### Computed lattice parameter b, mean nearest-neighbour distance and formation energy for a set of crystals of space group Cmm2 that contain phosphorus

The table lists the lattice parameter b, mean nearest-neighbour distance and formation energy of 7 crystals of space group Cmm2 that contain phosphorus, all calculated with r2SCAN in VASP 6.6.1.

```
crystal       b (Å)  mean nearest-neighbour distance (Å)  formation energy (eV/atom)
Nb2Cd3Sb2P2    8.97                               2.5448                      0.0312
AlIn3Sb2P2     8.69                               2.5542                     -0.2886
Al2Ga2Sb3P     8.47                               2.5144                     -0.2852
AlGaIn2As2P2   8.18                               2.4546                     -0.4577
AlIn3As2P2     8.35                               2.4807                     -0.4433
Sc3Al3Ga2P8    7.92                               2.4126                     -0.7829
Mg3Sb2As2P2    8.85                               2.6509                     -0.1814
```

As a rule, though not without exceptions, a higher formation energy goes with a larger lattice parameter b in this table. The tendency does not hold for Al2Ga2Sb3P and AlIn3Sb2P2. The formation energy of Al2Ga2Sb3P is higher (-0.2852 eV/atom against -0.2886 eV/atom), but its lattice parameter b is smaller (8.47 Å against 8.69 Å).